## Crystals of three elements and their minimum direct gaps

This table holds the minimum direct gaps of 13 crystals of three elements. The numbers come from HLE17 calculations run in VASP. We did not relax the structures with the same method. The relaxation was done before, with r2SCAN. The mean atomic mass does not come from the calculations. You can get it from the formula alone.

| crystal | mean atomic mass (u) | minimum direct gap (eV) |
|---|---|---|
| LaAlS3 (cubic perovskite) | 52.4 | 0.537 |
| Ga2PN (Pmc2_1) | 46.1 | 0.706 |
| ZnSnP2 (P-4m2) | 61.5 | 0.909 |
| Ga2AsP (Cm) | 61.3 | 1.286 |
| TiZnN2 (P3m1) | 35.3 | 1.370 |
| Al4SbP3 (Amm2) | 40.3 | 1.420 |
| ZnCdSe2 (P3m1) | 83.9 | 1.589 |
| CsTaO3 (cubic perovskite) | 72.4 | 2.080 |
| Al4AsP3 (Amm2) | 34.5 | 2.600 |
| ZrTiO4 (Pmc2_1) | 33.8 | 2.977 |
| HfZnN2 (P3m1) | 68.0 | 3.104 |
| SrWO4 (I4_1/a) | 55.9 | 4.489 |
| BaTiF6 (R-3m) | 37.4 | 4.570 |

Plot minimum direct gap against mean atomic mass for these crystals. The points show no clear pattern. Take the 3 crystals that contain oxygen. On average, their minimum direct gap is 3.182 eV. The other crystals average 1.809 eV.